Below are 11 crystals of three elements with their effective hole mass, effective electron mass and band gap. All values are calculated: PBEsol, run in GPAW. The geometries come from an earlier PBE relaxation.

| crystal | structure | hole mass (mₑ) | electron mass (mₑ) | band gap (eV) |
|---|---|---|---|---|
| Al3As2P | P3m1 | 0.28 | 0.32 | 1.277 |
| CsGeI3 | P4/mbm | 0.07 | 0.11 | 0.587 |
| LuTlO2 | R-3m | 0.53 | 0.61 | 1.004 |
| MnAl2Te4 | I-42m | 0.70 | 0.70 | 0.774 |
| Al5GaN6 | P31m | 0.62 | 0.28 | 3.575 |
| LiNbS3 | R3c | 0.76 | 0.58 | 0.794 |
| TlReS4 | I4_1/amd | 0.77 | 0.70 | 0.748 |
| LuCrO3 | R-3c | 7.69 | 1.10 | 1.476 |
| TaAlO4 | Cmmm | 1.57 | 0.80 | 1.600 |
| InB2P3 | R3 | 0.34 | 0.37 | 0.424 |
| GeSnO3 | C2/c | 1.19 | 0.38 | 1.281 |

The effective electron mass is largest for LuCrO3, with 1.10 mₑ, and smallest for CsGeI3, with 0.11 mₑ. A larger effective electron mass tends to go with a larger effective hole mass, though not in every case. One exception: MnAl2Te4 has a larger effective electron mass than GeSnO3, 0.70 mₑ against 0.38 mₑ, but its effective hole mass is smaller, 0.70 mₑ against 1.19 mₑ. A further case is InB2P3 and Al5GaN6. InB2P3 has a larger effective electron mass than Al5GaN6 (0.37 mₑ vs. 0.28 mₑ), while its effective hole mass is smaller (0.34 mₑ vs. 0.62 mₑ). Crystals that contain oxygen (4 of them) show a mean effective electron mass of 0.72 mₑ. The others show 0.44 mₑ.